## Crystals that contain chromium: computed net spin moment per atom and formation energy

We calculated the net spin moment per atom and formation energy of 15 crystals that contain chromium. The method was PBEsol, and the program was VASP. The results are in the table. Unlike the other columns, the mean atomic mass was not computed. It was derived from the formula.

```
crystal             structure  mean atomic mass (u)  net moment per atom (μB)  formation energy (eV/atom)
Sr4MgCr3O10             I-4m2                  38.4                     0.444                     −2.3762
VCrO4                    Cmcm                  27.8                     0.500                     −2.2432
CrInF4                  P-43m                  40.5                     0.500                     −1.9356
MgCrO3       cubic perovskite                  24.9                     0.292                     −1.9110
CrInO3                   Pnma                  43.0                     0.600                     −1.7974
Ti4CrN5                  I4/m                  31.3                     0.151                     −1.6698
LaCrSbO                P4/nmm                  82.2                     0.624                     −1.5821
Ti7CrN8                 P-3m1                  31.2                     0.110                     −1.5747
Ti2NbCr2N5                R3m                  36.3                     0.443                     −1.2318
Ta2NbCrN4                P3m1                  70.4                     0.171                     −1.0408
MnCrP2                   Pnnm                  42.2                     0.125                     −0.5686
Ti2TaCrC2            P6_3/mmc                  58.8                     0.359                     −0.4623
CrWSbO                 P4/nmm                  93.4                     0.000                     −0.4456
CrAlFe2               Heusler                  47.7                     0.236                     −0.2000
Cr2AgTe4               spinel                 103.2                     0.776                     −0.1361
```

- The highest formation energy belonged to Cr2AgTe4. It came to −0.1361 eV/atom. The lowest belonged to Sr4MgCr3O10, at −2.3762 eV/atom.
- Mean atomic mass and formation energy tended to rise together. A higher mean atomic mass usually came with a higher formation energy.
- The tendency failed for CrInF4 and Ti7CrN8. CrInF4 had a higher mean atomic mass (40.5 u against 31.2 u). But its formation energy of −1.9356 eV/atom was lower than the −1.5747 eV/atom of Ti7CrN8.
- By mean atomic mass, CrInO3 and MnCrP2 were almost twins, with 43.0 u and 42.2 u. By formation energy they were not, with −1.7974 eV/atom and −0.5686 eV/atom.
- The mean formation energy was −1.7259 eV/atom for the 6 crystals that contain oxygen. It was −0.9800 eV/atom for all other crystals.